This table holds the change in volume per atom and distance to the site's neighbours for 10 point defects in crystals that contain mercury. None of it is measured: the numbers were computed with WC, using SIESTA.

| crystal | crystal structure | defect | change in volume (%) | mean distance to neighbours (Å) |
|---|---|---|---|---|
| HgCdTe2 | R3m | 25% In | 2.1 | 2.89 |
| CdHg4S5 | Imm2 | 20% As | 1.5 | 2.61 |
| ZnHgSn2Sb4 | I-4 | 20% Tl | 1.0 | 2.89 |
| ZnHgS2 | P6_3mc | In-doped, cell of 32 atoms | 1.0 | 2.52 |
| ZnHgSeS | Cm | 12.5% Au, −3% biaxial strain in the (10-10) plane | 0.7 | 2.56 |
| CaHgSO | P6_3mc | Y-doped, +1.6% biaxial strain in the (0001) plane, cell of 32 atoms | 0.4 | 2.21 |
| Cd2HgTe3 | P3m1 | 12.5% Ga | 0.3 | 2.77 |
| ZnCd2HgSe3S | Pm | Sb-doped, cell of 32 atoms | 0.2 | 2.69 |
| Zn3HgTe2S2 | Cm | 12.5% Br | −0.1 | 2.74 |
| CsHgSb | P6_3/mmc | Ge-doped, cell of 24 atoms | −1.5 | 2.66 |

In this table, the distance to the site's neighbours and the change in volume per atom show no clear relation to each other. The largest change in volume per atom belongs to HgCdTe2 with 25% In, with 2.1 %, and the smallest change in volume per atom to Ge-doped CsHgSb, with −1.5 %.